PBEsol calculations in GPAW supplied the mean nearest-neighbour distance, work function and surface energy of the 7 films with (100) faces in the following table.

```
crystal        crystal structure    film  mean nearest-neighbour distance (Å)  work function (eV)  surface energy (J/m²)
FeNi(100)                 P4/nmm   6.1 Å                                2.387                4.41                    2.8
Ru2SiGe(100)              Pmn2_1   8.9 Å                                2.397                4.59                    2.2
HfNiSiGe(100)             Pmn2_1   7.8 Å                                2.435                4.24                    1.4
Al3NiRu2(100)               Cmmm   8.2 Å                                2.518                4.84                    2.5
V2Ga5(100)                P4/mbm   4.4 Å                                2.524                4.42                    1.8
Al3InAs4(100)             I4/mmm  13.4 Å                                2.595                4.58                    0.5
LaGa3Cu(100)                I4mm   4.2 Å                                2.609                4.08                    1.2
```

On the whole, the surface energy is lower where the mean nearest-neighbour distance is larger. An exception is Al3NiRu2(100): its mean nearest-neighbour distance is larger than that of Ru2SiGe(100) (2.518 Å against 2.397 Å), yet its surface energy is higher (2.5 J/m² against 2.2 J/m²). Dividing the table by whether the crystals contain nickel gives a mean surface energy of 2.2 J/m² for the 3 that do and 1.4 J/m² for those that do not.